The table lists the band gap and Poisson's ratio of 6 crystals that contain chlorine, as calculated with PBEsol+D3(BJ) in SIESTA.

| crystal | structure | band gap (eV) | Poisson's ratio |
|---|---|---|---|
| CuCl | zinc blende | 1.06 | 0.4599 |
| CuCl | rock salt | 0.86 | 0.4331 |
| Na2BrCl | P4/mmm | 4.76 | 0.2659 |
| Na4Br3Cl | Pm-3m | 4.55 | 0.2609 |
| Na4BrCl3 | Pm-3m | 5.02 | 0.2561 |
| NaCl | rock salt | 5.31 | 0.2537 |

NaCl shows the largest band gap of the table and CuCl (rock salt) the smallest. In general, the band gap is smaller where the Poisson's ratio is higher. One exception is given by CuCl (zinc blende) and CuCl (rock salt), with values of Poisson's ratio of 0.4599 and 0.4331 and values of band gap of 1.06 eV and 0.86 eV. Here the crystal with the higher Poisson's ratio, CuCl (zinc blende), has the larger band gap. A mean band gap of 4.78 eV is found for the 3 crystals that contain bromine. For the others, the mean is 2.41 eV.